### Crystals that contain aluminium and their calculated elastic constant C11 and volume per atom

Listed below are the elastic constant C11 and volume per atom of 7 crystals that contain aluminium, as calculated using PBEsol and the GPAW code.

| crystal | structure | C11 (GPa) | volume per atom (Å³) |
|---|---|---|---|
| LiAl2Ir | Heusler | 186.80 | 13.5 |
| GaAlAs2 | P-4m2 | 133.96 | 23.0 |
| CsAlO2 | Fd-3m | 126.28 | 16.9 |
| Al2GaSbAs2 | I-4m2 | 118.75 | 24.9 |
| CaAlSbO | P6_3mc | 112.50 | 21.2 |
| GaAlAs2 | I-42d | 108.60 | 23.0 |
| Al2InBi3 | P3m1 | 68.97 | 33.8 |

The elastic constant C11 ranges from 68.97 GPa for Al2InBi3 to 186.80 GPa for LiAl2Ir. For most of the crystals, a larger volume per atom goes together with a lower elastic constant C11. One departure from the trend involves GaAlAs2 (P-4m2) and CaAlSbO: GaAlAs2 (P-4m2) has the larger volume per atom of the two (23.0 Å³ versus 21.2 Å³) but the higher elastic constant C11 (133.96 GPa versus 112.50 GPa).